**The density of states near the Fermi level and volume per atom of crystals that contain hafnium**

For 8 crystals that contain hafnium I calculated the density of states near the Fermi level and volume per atom with r2SCAN, running the calculations in VASP. The results are in the table that follows. The mean atomic mass is not a result of the calculations. It follows from the formula.

```
crystal	DOS within 0.2 eV of the Fermi level (states/eV per atom)	mean atomic mass (u)	volume per atom (Å³)
Hf3PbB (Pm-3m)	0.512	150.70	19.42
ZrHfTaSi (Pm)	0.842	119.69	19.19
Hf2TaNbSi4 (Pmmm)	0.419	92.90	16.44
HfZn3 (I4/mmm)	0.298	93.66	15.90
ZrHf2WC4 (C2/m)	0.282	85.01	11.92
Hf2Nb2CN3 (P4mm)	0.326	74.60	11.34
Hf2Ta3N5 (Amm2)	0.462	96.99	11.19
Hf3TiN4 (R-3m)	0.307	79.92	11.04
```

A larger volume per atom usually goes with a higher mean atomic mass here. Compare Hf2TaNbSi4 with Hf2Ta3N5. Although Hf2TaNbSi4 has the larger volume per atom, 16.44 Å³ against 11.19 Å³, its mean atomic mass of 92.90 u is lower than that of Hf2Ta3N5, 96.99 u. If I take the 3 crystals that contain nitrogen, their volumes per atom average 11.19 Å³. For the rest of the table the average is 16.57 Å³. Compare Hf3PbB with ZrHfTaSi. With 19.42 Å³ and 19.19 Å³, the two are almost alike in volume per atom, yet the mean atomic mass is 150.70 u for Hf3PbB and 119.69 u for ZrHfTaSi.